Density and mean nearest-neighbour distance of crystals that contain titanium

We calculated the density and mean nearest-neighbour distance of 11 crystals that contain titanium with PBEsol, using VASP. The results are collected in the table. The mean atomic mass in the table was taken from the formula, not calculated.

| crystal | mean atomic mass (u) | density (g/cm³) | mean nearest-neighbour distance (Å) |
|---|---|---|---|
| Mg3Ti2O7 (Cmc2_1) | 23 | 3.866 | 1.93 |
| Na2TiMoO6 (P4/mmm) | 29 | 4.150 | 2.03 |
| La2Ti3CoO10 (I-4m2) | 40 | 5.522 | 1.97 |
| Ti3SnS8 (P-4) | 43 | 2.899 | 2.27 |
| Zr2TiMoSi8 (P2) | 46 | 5.137 | 2.54 |
| Ba4Zr3TiO12 (Im-3m) | 53 | 6.221 | 2.22 |
| TiAlBi2O6 (R3) | 59 | 8.428 | 2.01 |
| TiRePb2O6 (Fm-3m) | 74 | 10.051 | 2.14 |
| TiW2N3 (I4/mmm) | 76 | 12.861 | 2.09 |
| TiMo3 (P2/m) | 84 | 9.130 | 2.67 |
| TiPd2Sn (Heusler) | 95 | 9.705 | 2.76 |

Crystals with a larger mean nearest-neighbour distance mostly had a higher mean atomic mass as well, though not in every case. Zr2TiMoSi8 and TiW2N3 went against the tendency. The mean nearest-neighbour distance was larger for Zr2TiMoSi8 (2.54 Å) than for TiW2N3 (2.09 Å), while the mean atomic mass of Zr2TiMoSi8 (46 u) was lower than that of TiW2N3 (76 u). Although their mean nearest-neighbour distances were close, 2.03 Å for Na2TiMoO6 and 2.01 Å for TiAlBi2O6, the mean atomic mass differed clearly: 29 u against 59 u.